**Maximum atomic spin moment and Fermi velocity for a set of crystals that contain aluminium**

The table below lists the calculated maximum atomic spin moment and Fermi velocity of 9 crystals that contain aluminium. All values were obtained with rSCAN in VASP 6.6.1. These calculations start from structures that had previously been relaxed with PBE.

| crystal | max. spin moment of an atom (μB) | mean Fermi velocity (×10⁵ m/s) |
|---|---|---|
| TiAlCoAg (P4mm) | 0.89 | 3.490 |
| TiAlCoNi (P4mm) | 1.23 | 4.165 |
| Zr2TiAl (Heusler) | 1.51 | 3.137 |
| AlCo2Ni (I4/mmm) | 1.67 | 2.688 |
| Zr2MnAl (Heusler) | 3.84 | 2.156 |
| MnAlGa2 (Heusler) | 3.96 | 8.506 |
| MnAlPt2 (Heusler) | 4.04 | 7.972 |
| MnAlAu2 (Heusler) | 4.05 | 9.180 |
| Tb3Al (Cu3Au type) | 6.09 | 2.250 |

No clear connection between the maximum atomic spin moment and the Fermi velocity can be seen in these data. The mean maximum atomic spin moment is 3.94 μB for the crystals outside the group of 3 that contain titanium, and 1.21 μB within that group. The maximum atomic spin moment ranges from 0.89 μB for TiAlCoAg to 6.09 μB for Tb3Al.